The table below lists the mean nearest-neighbour distance, layer spacing and minimum direct gap of 7 sheets that contain arsenic. All values were calculated with LDA in CP2K 2026.2.

| crystal | form | mean nearest-neighbour distance (Å) | layer spacing (Å) | minimum direct gap (eV) |
|---|---|---|---|---|
| MoAsF | 2 layers | 2.28 | 5.9173 | 0.936 |
| As2Te2S | 2 layers | 2.73 | 9.4381 | 0.916 |
| BAs | 3 layers | 1.93 | 3.6603 | 0.691 |
| ZrAsBr | turned 180°, As over Br | 2.65 | 6.6340 | 1.421 |
| TiAsI | 2 layers | 2.59 | 6.1221 | 0.213 |
| GeAsSe | 2 layers | 2.37 | 5.6898 | 1.802 |
| Sb2As2Te3Se3 | 2 layers | 2.65 | 5.8978 | 0.193 |

Of the crystals in the table, As2Te2S has the largest layer spacing, at 9.4381 Å, and BAs has the smallest layer spacing, at 3.6603 Å. The mean nearest-neighbour distance and the layer spacing seem to follow each other: in most cases, a crystal with a larger mean nearest-neighbour distance also has a larger layer spacing. Sb2As2Te3Se3 departs from this tendency: its mean nearest-neighbour distance is larger than that of TiAsI (2.65 Å against 2.59 Å), yet its layer spacing is smaller (5.8978 Å against 6.1221 Å).